Using r2SCAN in GPAW 26.7.0, the surface energy relative to the bulk and H2, ionisation energy and band gap were calculated for 11 films with (11-20) faces, and the results are tabulated below.

```
crystal          crystal structure              film  surface energy against bulk and H2 (J/m²)  ionisation energy (eV)  band gap (eV)
SiC(11-20)                wurtzite   9.2 Å, H-capped                                     −0.008                   5.259          3.261
Si3Sn(11-20)                  P3m1   6.0 Å, H-capped                                      0.129                   5.254          2.314
Si5Sn(11-20)                  P3m1   4.0 Å, H-capped                                      0.119                   5.216          2.313
SiSn(11-20)               wurtzite   6.3 Å, H-capped                                      0.300                   5.198          2.241
Ge(11-20)                 P6_3/mmc   6.1 Å, H-capped                                      0.360                   5.113          2.275
Si4GeSn(11-20)                P3m1   6.1 Å, H-capped                                      0.148                   4.928          1.682
SiGe3(11-20)                   R3m   6.0 Å, H-capped                                      0.297                   4.785          1.742
Ge3Sn(11-20)                   R3m   6.3 Å, H-capped                                      0.347                   4.737          1.313
Si2Ge3Sn(11-20)               P3m1   8.1 Å, H-capped                                      0.213                   4.664          1.412
SiGe(11-20)               wurtzite  11.9 Å, H-capped                                      0.258                   4.614          1.439
Si(11-20)                      R-3  16.4 Å, H-capped                                      0.078                   4.472          0.484
```

Of all the entries, Ge(11-20) has the highest surface energy relative to the bulk and H2, at 0.360 J/m². The lowest surface energy relative to the bulk and H2, −0.008 J/m², is found for SiC(11-20). The data show no evident relation between the band gap and the surface energy relative to the bulk and H2. A similar band gap does not mean a similar surface energy relative to the bulk and H2. For Si3Sn(11-20) and Ge(11-20) the band gap is 2.314 eV and 2.275 eV, but the surface energy relative to the bulk and H2 is 0.129 J/m² and 0.360 J/m².